## Calculated volume per atom and lattice parameter c of crystals with the wurtzite structure

The following data cover 9 crystals with the wurtzite structure. For each crystal they give the volume per atom and lattice parameter c, calculated with rSCAN in VASP.

```
crystal  volume per atom (Å³)  c (Å)
AlN                      10.3  4.967
ZnO                      11.8  5.220
BP                       11.6  5.283
ZnS                      19.5  6.238
AcN                      24.9  6.269
ZnSe                     22.8  6.569
MgSe                     26.1  6.802
ZnTe                     28.6  7.099
InSb                     35.3  7.618
```

At 35.3 Å³, the volume per atom of InSb is the largest in the set. At 10.3 Å³, that of AlN is the smallest. In most cases, a larger volume per atom goes with a larger lattice parameter c. The trend does not hold for ZnO relative to BP. The volume per atom is larger for ZnO (11.8 Å³) than for BP (11.6 Å³). The lattice parameter c of ZnO (5.220 Å) is nonetheless smaller than that of BP (5.283 Å). In the series ZnO 11.8 Å³, ZnS 19.5 Å³, ZnSe 22.8 Å³, ZnTe 28.6 Å³, one element moves down a group while the rest stays fixed. The volume per atom rises at every step.